### Transverse speed of sound, shear modulus, elastic constant C44 and mean nearest-neighbour distance across crystals of space group R-3c

The table we put together listed the transverse speed of sound, shear modulus, elastic constant C44 and mean nearest-neighbour distance of 17 crystals of space group R-3c, all calculated with MACE-MPA-0 in MACE.

```
crystal,transverse speed of sound (km/s),shear modulus (GPa),C44 (GPa),mean nearest-neighbour distance (Å)
Al2O3,6.09,144,131.81,1.87
LaAlO3,4.05,104,103.41,2.04
HfZnO3,3.29,87,92.18,1.98
TaCuO3,2.90,72,81.03,2.02
Ga2O3,3.66,84,70.54,1.95
NbCuO3,3.16,59,66.50,2.01
ScGaO3,3.81,65,62.90,1.88
CdGeO3,3.31,79,61.47,2.00
LaAl7Au3,2.69,53,60.76,2.67
LuScO3,2.95,57,59.17,2.03
LiBiO3,2.68,51,55.78,1.97
CuBiO3,2.13,34,43.49,1.94
Al2S3,4.13,48,42.25,2.39
TlBO3,2.35,40,35.48,1.57
NbCu5,2.14,39,27.01,2.60
AlInSe3,1.49,12,14.45,2.58
LiAsO3,2.08,16,12.33,1.77
```

When we lined up shear modulus against elastic constant C44, the crystals with a higher shear modulus mostly had a higher elastic constant C44 too, though not in every case. One exception was CdGeO3 against NbCuO3. CdGeO3 had the higher shear modulus (79 GPa against 59 GPa), yet its elastic constant C44 was lower, 61.47 GPa against 66.50 GPa.

The highest shear modulus in the table belonged to Al2O3 (144 GPa), and the lowest shear modulus belonged to AlInSe3 (12 GPa). Among the 13 crystals that contain oxygen, the average shear modulus was 69 GPa, against 38 GPa among all the others.